# Calculated band gap and volume per atom for crystals that contain magnesium

For 10 crystals that contain magnesium, the table gives the band gap and volume per atom as calculated with vdW-DF-C09 in SIESTA. Mean atomic masses come straight from the formula, not from the calculations.

| crystal | structure | band gap (eV) | volume per atom (Å³) | mean atomic mass (u) |
|---|---|---|---|---|
| Mg2SiO4 | spinel | 4.761 | 9.5 | 20 |
| MgO | NiAs type | 4.127 | 9.7 | 20 |
| MgZn2O3 | Cm | 1.571 | 11.9 | 34 |
| MgTiO3 | P4mm | 2.666 | 12.1 | 24 |
| KMgF3 | cubic perovskite | 7.072 | 12.9 | 24 |
| MgCu2 | I4/mmm | 0.000 | 13.7 | 50 |
| Sr2MgWS6 | I4/m | 0.000 | 21.6 | 58 |
| Mg2CdCl6 | P-31m | 4.268 | 22.7 | 42 |
| Mg2Sn | antifluorite | 0.000 | 25.8 | 56 |
| Mg3TeSe2 | I-4m2 | 2.123 | 29.0 | 60 |

A higher mean atomic mass mostly goes with a larger volume per atom in this table. MgZn2O3 goes against this tendency. Its mean atomic mass is higher than that of KMgF3 (34 u against 24 u), yet its volume per atom, 11.9 Å³, is smaller than the 12.9 Å³ of KMgF3. Averaged over the 4 crystals that contain oxygen, the volume per atom is 10.8 Å³, compared with 20.9 Å³ for the rest.